# Table of electron affinity, minimum direct gap and ionisation energy for films with (100) faces

The table covers 7 films with (100) faces. Its columns give the electron affinity, minimum direct gap and ionisation energy. Every value comes from a calculation with rev-vdW-DF2 in VASP. All structures had first been relaxed with PBE.

| crystal | crystal structure | film | electron affinity (eV) | minimum direct gap (eV) | ionisation energy (eV) |
|---|---|---|---|---|---|
| BaBrCl(100) | P4/nmm | 4.9 Å | 2.6 | 5.093 | 7.5 |
| HfO2(100) | P4_2/nmc | 3.6 Å | 2.6 | 3.821 | 6.4 |
| ZrHfO4(100) | Pmmn | 7.2 Å | 2.7 | 3.594 | 6.2 |
| NbCuO3(100) | C2/m | 10.2 Å | 4.4 | 1.389 | 5.8 |
| TiSnO4(100) | Cmmm | 10.0 Å | 6.8 | 0.965 | 7.7 |
| In2SbAs(100) | Pmn2_1 | 9.1 Å | 4.2 | 0.649 | 4.9 |
| SnSiO4(100) | Pmn2_1 | 9.0 Å | 6.3 | 0.277 | 6.6 |

The ionisation energy is highest for TiSnO4(100) and lowest for In2SbAs(100). The values are 7.7 eV and 4.9 eV. The electron affinity and the ionisation energy are not clearly related here.